# Data set of crystals that contain fluorine: density and volume per atom

The table below gives density and volume per atom for 10 crystals that contain fluorine, calculated with PBE using VASP 6.6.1. Keep in mind that the mean atomic mass is fixed by the formula alone and is not a calculated result. Keep in mind that PBE usually overestimates volumes slightly. The densities are therefore a little too low.

\begin{tabular}{lrrrr}
\hline
crystal & structure & density (g/cm³) & volume per atom (Å³) & mean atomic mass (u) \\
\hline
Li3F2 & C2 & 1.3 & 15.4 & 12 \\
LiF & I4cm & 1.9 & 11.5 & 13 \\
InF7 & Fm-3m & 5.1 & 10.1 & 31 \\
MnF2 & P4\_2/mnm & 3.8 & 13.6 & 31 \\
KZrF4 & Cmmm & 3.0 & 19.0 & 34 \\
HfH3F & Pm-3m & 6.4 & 10.5 & 40 \\
YF & wurtzite & 4.3 & 20.8 & 54 \\
In3F & R-3c & 6.3 & 23.9 & 91 \\
Pb3F2 & P-3m1 & 8.9 & 24.8 & 132 \\
Pb2F & I4/mmm & 10.3 & 23.4 & 144 \\
\hline
\end{tabular}

Across the table, a higher density tends to go with a higher mean atomic mass. InF7 and KZrF4 are an example where the tendency fails: the density of InF7 is higher (5.1 g/cm³ against 3.0 g/cm³), and still its mean atomic mass, 31 u, is lower than the 34 u found for KZrF4. The atoms of KZrF4 are heavier than those of InF7, but each takes up 19.0 Å³, against 10.1 Å³ in InF7. That is why KZrF4 has the lower density. The density ranges from 1.3 g/cm³ for Li3F2 to 10.3 g/cm³ for Pb2F.